Calculated distance to the site's neighbours and substitution energy for tin-doped crystals that contain carbon

This table collects calculated distance to the site's neighbours and substitution energy for 14 tin-doped crystals that contain carbon. The calculations used r2SCAN and were carried out in the unnamed plane-wave code.

\begin{tabular}{lrrrr}
\hline
crystal & crystal structure & defect & mean distance to neighbours (Å) & substitution energy (eV) \\
\hline
Hf4CN2 & I-4m2 & Sn-doped, cell of 35 atoms & 2.4610 & 3.88 \\
Si4GeC2 & R3m & Sn-doped, cell of 42 atoms & 2.4519 & 1.87 \\
Nb2GaC & P6\_3/mmc & Sn-doped, cell of 32 atoms & 3.0169 & 0.48 \\
Si2CN4 & Aea2 & Sn-doped, cell of 28 atoms & 1.8757 & 4.00 \\
TiTaNbC3 & P3m1 & Sn-doped, cell of 24 atoms & 2.2636 & 5.92 \\
Nb2AlC & P6\_3/mmc & Sn-doped, cell of 32 atoms & 3.0147 & 0.41 \\
Ta3NbC4 & Cmmm & Sn-doped, cell of 32 atoms & 2.2542 & 5.75 \\
Si5Ge3C2 & Cm & Sn-doped, cell of 30 atoms & 2.4638 & 1.38 \\
Ti2GaC & P6\_3/mmc & Sn-doped, cell of 32 atoms & 2.9780 & -0.13 \\
Si4GeC3 & Amm2 & Sn-doped, cell of 32 atoms & 2.4420 & 2.33 \\
SiC & P6\_3mc & Sn-doped, cell of 72 atoms & 2.2816 & 8.65 \\
HfTaNbC3 & I4mm & Sn-doped, cell of 30 atoms & 2.2952 & 5.38 \\
Zr2InC & P6\_3/mmc & Sn-doped, cell of 32 atoms & 3.2636 & -0.42 \\
Hf3Ti3C2N4 & Cm & Sn-doped, cell of 36 atoms & 2.2251 & 6.20 \\
\hline
\end{tabular}

Of the crystals in the table, Sn-doped Zr2InC has the largest distance to the site's neighbours, at 3.2636 Å, and Sn-doped Si2CN4 has the smallest distance to the site's neighbours, at 1.8757 Å. Crystals with a higher substitution energy tend to have a smaller distance to the site's neighbours, though not without exception. Sn-doped SiC is an exception to this: its substitution energy is higher than that of Sn-doped Si2CN4 (8.65 eV against 4.00 eV), yet its distance to the site's neighbours is larger (2.2816 Å against 1.8757 Å). The comparison of Sn-doped Nb2GaC with Sn-doped Ti2GaC gives another exception. Although Sn-doped Nb2GaC has a higher substitution energy (0.48 eV versus −0.13 eV), its distance to the site's neighbours is larger: 3.0169 Å against 2.9780 Å for Sn-doped Ti2GaC. The 3 crystals that contain nitrogen have a mean distance to the site's neighbours of 2.1873 Å, against 2.6114 Å for the others. Defect energies are given for neutral defects, with atoms exchanged with the pure elements.